This table gathers calculated values of the Debye temperature, longitudinal speed of sound and shear modulus for 13 crystals that contain zinc. All of them come from SevenNet-0 calculations run in SevenNet.

| crystal | elastic Debye temperature (K) | longitudinal speed of sound (km/s) | shear modulus (GPa) |
|---|---|---|---|
| Mg4ZnO5 (R-3m) | 685 | 7.77 | 80.7 |
| Mg2Zn3O5 (Cm) | 447 | 6.39 | 41.6 |
| MgZnSn4O10 (Amm2) | 414 | 5.97 | 48.3 |
| Mg2Zn3CdO6 (P31m) | 400 | 5.94 | 38.0 |
| Zn3BeS4 (P3m1) | 370 | 5.60 | 32.0 |
| Zn4SO3 (P-43m) | 356 | 5.44 | 33.2 |
| ZnS (wurtzite) | 338 | 5.26 | 30.5 |
| MgZnCd2O4 (P3m1) | 296 | 5.01 | 24.8 |
| Ba2Ca2Zn3HgO8 (P4/mmm) | 324 | 4.58 | 34.6 |
| Zn3CdHgS5 (R3m) | 243 | 4.24 | 20.7 |
| ZnGeAs2 (P-4m2) | 221 | 4.03 | 18.1 |
| Rb2ZnSeSO6 (R-3m) | 178 | 3.57 | 7.4 |
| ZnSn3Te4 (Pm-3m) | 170 | 3.04 | 16.1 |

The highest Debye temperature in this set belongs to Mg4ZnO5 (685 K), and the lowest Debye temperature belongs to ZnSn3Te4 (170 K). The two properties tend to move together: where the longitudinal speed of sound is higher, the Debye temperature is usually higher too. The tendency does not hold for MgZnCd2O4 and Ba2Ca2Zn3HgO8. Here the crystal with the higher longitudinal speed of sound is MgZnCd2O4 (5.01 km/s against 4.58 km/s), but the Debye temperature of MgZnCd2O4 (296 K) is lower than that of Ba2Ca2Zn3HgO8 (324 K). The 5 crystals that contain magnesium have a mean Debye temperature of 448 K, while the remaining crystals average 275 K.